### Table of minimum optical phonon frequency and elastic constant C11 for crystals of three elements

The minimum optical phonon frequency and elastic constant C11 of 17 crystals of three elements are collected here. Each value is the result of a calculation with MACE-MPA-0 in MACE.

\begin{tabular}{lrr}
\hline
crystal & min. optical phonon at Γ (cm⁻¹) & C11 (GPa) \\
\hline
Rb2AgI3 (P-3m1) & 16 & 13 \\
KDyTe2 (R-3m) & 78 & 57 \\
LaCrSi (P4/nmm) & 72 & 81 \\
Ag2Pd7Sn3 (P3m1) & 31 & 172 \\
CoNiMo2 (P3m1) & 32 & 194 \\
InNi2Cu (P4/mmm) & 110 & 199 \\
TiNiGe (half-Heusler) & 219 & 211 \\
Zn3CdO4 (P4/mmm) & 47 & 222 \\
FeCo2Ni (P4/mmm) & 153 & 241 \\
Fe2CoRh (Heusler) & 190 & 280 \\
MgCo6Si6 (P6/mmm) & -52 & 288 \\
ScAsO4 (I4\_1/a) & 163 & 304 \\
HfVNi6 (P-6m2) & 107 & 309 \\
CrFeNi2 (P4mm) & 127 & 329 \\
Al2CuB6 (R-3m) & 57 & 341 \\
Co2NiRh (R-3m) & 91 & 386 \\
CrWN (P4/nmm) & 55 & 461 \\
\hline
\end{tabular}

The minimum optical phonon frequency ranges from −52 cm⁻¹ for MgCo6Si6 to 219 cm⁻¹ for TiNiGe. Knowing the elastic constant C11 of a crystal here says little about its minimum optical phonon frequency. Splitting the table helps here. The 3 crystals that contain iron have a mean minimum optical phonon frequency of 157 cm⁻¹, the others one of 73 cm⁻¹.

A negative frequency in this table stands for an imaginary one. It means the structure is not stable in this form.